**Computed values of effective electron mass and mean nearest-neighbour distance for crystals of four elements**

Calculations with PBEsol, run in the unnamed plane-wave code, provide the effective electron mass and mean nearest-neighbour distance of the 14 crystals of four elements listed below. The mean atomic mass is obtained from the formula, not from the computational results.

| crystal | mean atomic mass (u) | electron mass (mₑ) | mean nearest-neighbour distance (Å) |
|---|---|---|---|
| BaSrPbF6 (P3m1) | 60.7 | 0.7 | 2.5226 |
| MgSiSbAs (P-4) | 62.3 | 0.5 | 2.5042 |
| Sc2Ga2InN5 (C2/m) | 41.4 | 0.5 | 2.1557 |
| Al3In2As2P3 (Cm) | 55.3 | 0.3 | 2.4200 |
| Sr2AgSbO6 (I4/m) | 50.1 | 1.1 | 2.1135 |
| LaHfNO2 (Pmma) | 72.7 | 0.5 | 2.1380 |
| Mg2CdWO6 (Imm2) | 44.1 | 0.5 | 1.9226 |
| ScInCu2O4 (C2/m) | 43.9 | 0.5 | 1.8966 |
| Ti4Pd3PtGe4 (P-43m) | 83.0 | 1.0 | 2.5489 |
| MgCdSeS (Pmm2) | 61.9 | 0.2 | 2.5046 |
| LuAlIn2O6 (R3) | 52.8 | 0.3 | 2.0016 |
| LaLuZr2O7 (Imma) | 55.3 | 0.6 | 2.1283 |
| Cs12Br5Cl3O2 (R32) | 96.9 | 0.4 | 3.0884 |
| Sc2TaNbO8 (P2) | 41.0 | 2.0 | 1.9455 |

In these data the mean atomic mass shows no consistent dependence on the effective electron mass. Averaged over the 3 crystals that contain scandium, the effective electron mass is 1.0 mₑ. For the remaining crystals the average is 0.6 mₑ. Of all the entries, Sc2TaNbO8 shows the largest effective electron mass (2.0 mₑ) and MgCdSeS the smallest (0.2 mₑ).